Calculated Fermi velocity, lattice parameter a and density of states near the Fermi level of crystals of space group P4mm

The Fermi velocity, lattice parameter a and density of states near the Fermi level listed here for 8 crystals of space group P4mm are calculated values. We obtained them with r2SCAN+SOC in the unnamed plane-wave code.

| crystal | mean Fermi velocity (×10⁵ m/s) | a (Å) | DOS within 0.2 eV of the Fermi level (states/eV per atom) |
|---|---|---|---|
| VIrRuGe | 3.79 | 2.8609 | 0.78 |
| IrRuSiGe | 5.22 | 2.8969 | 0.43 |
| TiIrRuW | 2.91 | 3.0448 | 0.86 |
| TiAgRuW | 3.49 | 3.0963 | 0.52 |
| TiCuRuW | 3.87 | 3.1240 | 0.41 |
| TiCuRhW | 2.71 | 3.1328 | 0.68 |
| TiCuIrW | 2.64 | 3.1493 | 0.67 |
| TiCuPtW | 2.23 | 3.2114 | 0.89 |

The largest lattice parameter a here is that of TiCuPtW, 3.2114 Å, and the smallest is that of VIrRuGe, 2.8609 Å. As a rule, the lattice parameter a is smaller where the Fermi velocity is higher. This is a tendency, not a strict law.

TiCuRuW and TiIrRuW go against this tendency. TiCuRuW has the higher Fermi velocity of the two (3.87 ×10⁵ m/s against 2.91 ×10⁵ m/s), yet its lattice parameter a (3.1240 Å) is larger than that of TiIrRuW (3.0448 Å). If you separate the 4 crystals that contain copper from the others, their mean lattice parameter a is 3.1544 Å, against 2.9747 Å for the remainder.